Summary of change in volume per atom and distance to the site's neighbours for point defects in crystals that contain lanthanum

Listed here are 10 point defects in crystals that contain lanthanum with their change in volume per atom and distance to the site's neighbours, all calculated at the PBEsol level using VASP 6.6.1.

| crystal | crystal structure | defect | change in volume (%) | mean distance to neighbours (Å) |
|---|---|---|---|---|
| LaB2C2 | P4/mbm | 25% P | 10.252 | 1.8696 |
| LaB6 | Pm-3m | 4.17% Al | 5.645 | 1.9989 |
| La2AlFeO6 | R-3 | Hg-doped, cell of 40 atoms | 2.247 | 2.2114 |
| LaNbSi2O8 | I-4m2 | Al-doped, cell of 48 atoms | 0.361 | 1.7965 |
| LaPtSb | half-Heusler | Sn-doped, cell of 24 atoms | 0.315 | 2.9088 |
| LaRhGe3 | I4mm | Ga-doped, cell of 25 atoms | -0.034 | 2.5852 |
| LaAl3Au | I4mm | Zn-doped, cell of 25 atoms | -0.211 | 2.6034 |
| La3Al11 | Immm | 9.09% Zn | -0.859 | 2.8948 |
| La | P6_3/mmc | 6.25% Lu | -1.084 | 3.6003 |
| LaIr2 | cubic Laves | Hf-doped, cell of 24 atoms | -1.314 | 3.1263 |

On the whole, the change in volume per atom is smaller where the distance to the site's neighbours is larger. One exception is LaB6 with 4.17% Al, whose distance to the site's neighbours of 1.9989 Å is larger than the 1.7965 Å of Al-doped LaNbSi2O8, whilst its change in volume per atom, 5.645 %, is larger than 0.361 %. Sn-doped LaPtSb and Zn-doped LaAl3Au are a further exception: Sn-doped LaPtSb has the larger distance to the site's neighbours (2.9088 Å against 2.6034 Å), yet its change in volume per atom is larger (0.315 % against -0.211 %). Of these crystals, La with 6.25% Lu has the largest distance to the site's neighbours, at 3.6003 Å, whilst Al-doped LaNbSi2O8 has the smallest distance to the site's neighbours, at 1.7965 Å.